All values below are calculated results, not measurements: electron affinity and band gap of 6 sheets that contain bromine, obtained with r2SCAN using GPAW 26.7.0. Before these calculations, all crystal structures were relaxed with rev-vdW-DF2.

| crystal | form | electron affinity (eV) | band gap (eV) |
|---|---|---|---|
| CoSBr | single layer | 5.8 | 0.255 |
| PbBr2 | 3 layers | 4.2 | 2.954 |
| VBr3 | 2 layers | 5.8 | 0.414 |
| CrSBr | single layer | 5.4 | 1.164 |
| Ge2PBr | 2 layers | 4.3 | 1.361 |
| GaSBr | 2 layers | 5.0 | 1.758 |

Sorting by electron affinity roughly reverses the order by band gap, with a larger electron affinity usually meaning a smaller band gap. GaSBr and Ge2PBr do not fit the tendency. The electron affinity of GaSBr is larger (5.0 eV against 4.3 eV), while its band gap is larger (1.758 eV against 1.361 eV).